This table collects transverse speed of sound and elastic constant C11 for 8 crystals of space group Fm-3m, all obtained from MACE-MPA-0 calculations in MACE 0.3.16.

\begin{tabular}{lrr}
\hline
crystal & transverse speed of sound (km/s) & C11 (GPa) \\
\hline
Rb2SeBr6 & 1.1 & 15.6 \\
Rb2PtH6 & 1.3 & 32.4 \\
FeRuPb2O6 & 2.5 & 241.3 \\
BaSrTi2O6 & 4.4 & 299.5 \\
BaSrZr2O6 & 4.0 & 299.8 \\
K2NbRuO6 & 4.1 & 308.7 \\
BaSrHf2O6 & 3.6 & 316.9 \\
K2NbSbO6 & 4.7 & 327.1 \\
\hline
\end{tabular}

The elastic constant C11 and the transverse speed of sound tend to rise together. Where the elastic constant C11 is higher, the transverse speed of sound is mostly higher. One exception is BaSrHf2O6 against BaSrTi2O6: BaSrHf2O6 has the higher elastic constant C11 (316.9 GPa against 299.5 GPa), yet its transverse speed of sound is lower (3.6 km/s against 4.4 km/s). Series with one element exchanged down a group: BaSrTi2O6 299.5 GPa, BaSrZr2O6 299.8 GPa, BaSrHf2O6 316.9 GPa. The elastic constant C11 rises at each step. The 3 crystals that contain strontium have a mean elastic constant C11 of 305.4 GPa. The others average 185.0 GPa.